### Table of crystals that contain titanium with volume per atom and density

Below are 11 crystals that contain titanium. Their volume per atom and density were calculated with r2SCAN. The program was the unnamed code.

\begin{tabular}{lrrr}
\hline
crystal & structure & volume per atom (Å³) & density (g/cm³) \\
\hline
HfTi3 & Imm2 & 18.63 & 7.177 \\
LiTi4CuS8 & F-43m & 18.09 & 3.399 \\
Ti4Al3 & P6\_3/m & 16.25 & 3.977 \\
Ti4Al3Si5 & Cm & 14.78 & 3.864 \\
Ti4Co7Ge6 & Im-3m & 12.86 & 7.895 \\
BaSrCa2Ti4O12 & I4/mmm & 11.89 & 4.810 \\
Hf2Ti2NbC5 & Imm2 & 11.34 & 8.870 \\
Zr3Ti2NbN6 & C2/m & 11.07 & 6.832 \\
HfTi2Nb3N6 & Pmm2 & 10.53 & 8.374 \\
ZrTiW2N4 & I-4m2 & 10.42 & 11.207 \\
Hf2TiO6 & P-3m1 & 10.27 & 8.999 \\
\hline
\end{tabular}

Crystals with a higher density mostly have a smaller volume per atom. Compare HfTi3 with Ti4Al3Si5. HfTi3 has a density of 7.177 g/cm³, Ti4Al3Si5 one of 3.864 g/cm³. Still, HfTi3 has a larger volume per atom, with 18.63 Å³ against 14.78 Å³. The higher density of HfTi3 comes from its heavier atoms. On average they weigh 80.5 u, against 34.4 u in Ti4Al3Si5. This outweighs the larger volume per atom of HfTi3. Compare Ti4Co7Ge6 with Zr3Ti2NbN6. The density is 7.895 g/cm³ for Ti4Co7Ge6 and 6.832 g/cm³ for Zr3Ti2NbN6. Ti4Co7Ge6 thus has the higher density. Its volume per atom is nevertheless larger, with 12.86 Å³ versus 11.07 Å³. This is another exception. Why is Ti4Co7Ge6 denser than Zr3Ti2NbN6, although its volume per atom is larger? Density equals mean atomic mass divided by volume per atom. The mean atomic mass of Ti4Co7Ge6 is 61.2 u, against 45.5 u for Zr3Ti2NbN6. That difference accounts for the higher density. Split the table into two groups. The 3 crystals that contain nitrogen have a mean volume per atom of 10.67 Å³. The rest have a mean of 14.26 Å³.